For 9 films that contain cobalt, the net spin moment per atom and mean nearest-neighbour distance were calculated with PBE using Quantum ESPRESSO 7.5, and the results are collected in the following table.

```
crystal        crystal structure    film  net moment per atom (μB)  mean nearest-neighbour distance (Å)
MnCoPb(11-20)           P6_3/mmc   4.5 Å                      1.58                                2.546
CoNiPt(010)                 Imm2   7.3 Å                      1.03                                2.506
TiCo(110)              CsCl type   6.3 Å                      0.03                                2.499
CoGe(110)              CsCl type  10.4 Å                      0.33                                2.457
CoNi2Cu3(110)               Pmmm   4.1 Å                      0.52                                2.445
Co2Pd(11-20)           CdI2 type   6.6 Å                      1.34                                2.422
FeCo(010)                   Cmmm   8.1 Å                      2.27                                2.415
VCo2Si(110)              Heusler   8.0 Å                      0.27                                2.382
MnCoSi(100)                 Pnma  11.4 Å                      1.30                                2.320
```

Here, net spin moment per atom and mean nearest-neighbour distance vary without any clear connection between them.